### Films that contain lithium: ionisation energy and band gap

Listed here are 6 films that contain lithium together with their ionisation energy and band gap, each calculated with PW91 in SIESTA 5.4.2. All calculations start from geometries relaxed with PBEsol.

| crystal | crystal structure | film | ionisation energy (eV) | band gap (eV) |
|---|---|---|---|---|
| Li2NbSbO6(010) | Amm2 | 10.0 Å | 7.479 | 1.246 |
| LiAlO2(001) | P4_12_12 | 7.8 Å | 6.390 | 3.849 |
| Li3PS4(100) | I-42m | 13.9 Å | 5.480 | 2.177 |
| LiAsSe2(010) | Cc | 5.4 Å | 5.270 | 0.998 |
| Li2LuBiS4(010) | C2/m | 9.6 Å | 4.809 | 1.139 |
| Li2MnO2(0001) | P-3m1 | 20.9 Å | 1.650 | 1.034 |

On the whole, the band gap is larger where the ionisation energy is higher, though the tendency is not strict. Li2NbSbO6(010) and LiAlO2(001) run against this tendency. Li2NbSbO6(010) has the higher ionisation energy of the two (7.479 eV against 6.390 eV), yet its band gap is smaller (1.246 eV against 3.849 eV). The ionisation energy ranges from 1.650 eV for Li2MnO2(0001) to 7.479 eV for Li2NbSbO6(010).